Listed are 11 sheets that contain scandium with their layer spacing and mean nearest-neighbour distance, as calculated with PBE+D3(BJ) in VASP 6.6.1.

```
crystal                               form  layer spacing (Å)  mean nearest-neighbour distance (Å)
ScSbTe2Se                         2 layers             9.8731                               2.8799
Sc2Te3                            3 layers             9.9540                               2.8606
ScBiTeSe2    parallel, Te over a deeper Se             9.7651                               2.8299
Sc2Bi2As3I3                       2 layers             9.6456                               2.7973
ScInTe2S               parallel, S over Te            10.2094                               2.7557
ScAsTeSe2                         2 layers             9.4345                               2.7166
ScGeSbSe4             parallel, Se over Se            13.4193                               2.6732
ScCl3                             3 layers             5.9087                               2.4921
ScNbPS2                           2 layers             8.7763                               2.4843
ScCuAsCl                          2 layers             7.0365                               2.4641
ScGaO3                            2 layers             6.9488                               1.9082
```

The mean nearest-neighbour distance ranges from 1.9082 Å for ScGaO3 to 2.8799 Å for ScSbTe2Se. A larger mean nearest-neighbour distance generally goes with a larger layer spacing in this set. Against this tendency, ScBiTeSe2 has a larger mean nearest-neighbour distance than ScGeSbSe4 (2.8299 Å against 2.6732 Å) and still a smaller layer spacing (9.7651 Å against 13.4193 Å). The mean nearest-neighbour distance is larger for ScSbTe2Se (2.8799 Å) than for ScInTe2S (2.7557 Å), but the layer spacing is smaller for ScSbTe2Se (9.8731 Å) than for ScInTe2S (10.2094 Å), so this pair is another exception.